The table below lists the density of states near the Fermi level and surface energy of 17 films with (010) faces. All values were calculated with LDA in CP2K 2026.2.

| crystal | crystal structure | film | DOS within 0.2 eV of the Fermi level (states/eV per atom) | surface energy (J/m²) |
|---|---|---|---|---|
| NiSb2(010) | Pnnm | 12.7 Å | 0.527 | 1.1 |
| ZnAg3(010) | C2/m | 8.5 Å | 0.314 | 1.3 |
| TiSi(010) | Cmmm | 4.1 Å | 0.554 | 1.4 |
| Al3Ni(010) | C2/m | 6.9 Å | 0.464 | 1.4 |
| TiO(010) | C2/m | 4.1 Å | 0.501 | 1.5 |
| NiSn(010) | Pnma | 9.5 Å | 0.535 | 1.6 |
| TiGe2(010) | Fddd | 4.3 Å | 0.720 | 1.8 |
| Ni2SiGe(010) | P2_1/m | 10.1 Å | 0.366 | 2.1 |
| ZrTiSi2(010) | P2_1/m | 7.4 Å | 0.579 | 2.2 |
| TiSi2(010) | Fddd | 10.3 Å | 0.525 | 2.3 |
| TiMoSi2(010) | P2_1/m | 7.9 Å | 0.798 | 2.5 |
| TiMo(010) | Cmme | 9.1 Å | 1.414 | 2.6 |
| VCrAs2(010) | Pmc2_1 | 18.5 Å | 0.708 | 2.6 |
| CoNi3Si2(010) | P2_1/m | 7.3 Å | 0.666 | 2.7 |
| TiCoNi2Si2(010) | Pmc2_1 | 13.7 Å | 0.830 | 2.7 |
| MnCoSi(010) | Pnma | 5.3 Å | 0.741 | 2.9 |
| Mo2C(010) | Pbcn | 12.1 Å | 0.626 | 3.6 |

In most cases, a higher density of states near the Fermi level was accompanied by a higher surface energy. A comparison of TiMoSi2(010) and Mo2C(010) gave a contrary result: TiMoSi2(010) had a higher density of states near the Fermi level (0.798 states/eV per atom, against 0.626 states/eV per atom for Mo2C(010)), but its surface energy was lower (2.5 J/m², against 3.6 J/m²).

The tendency was also broken by TiSi(010), whose density of states near the Fermi level of 0.554 states/eV per atom was higher than the 0.366 states/eV per atom of Ni2SiGe(010), even though its surface energy was lower, at 1.4 J/m² compared with 2.1 J/m² for Ni2SiGe(010). The density of states near the Fermi level was almost equal for NiSb2(010) (0.527 states/eV per atom) and TiSi2(010) (0.525 states/eV per atom), whereas the surface energy was 1.1 J/m² for the former and 2.3 J/m² for the latter.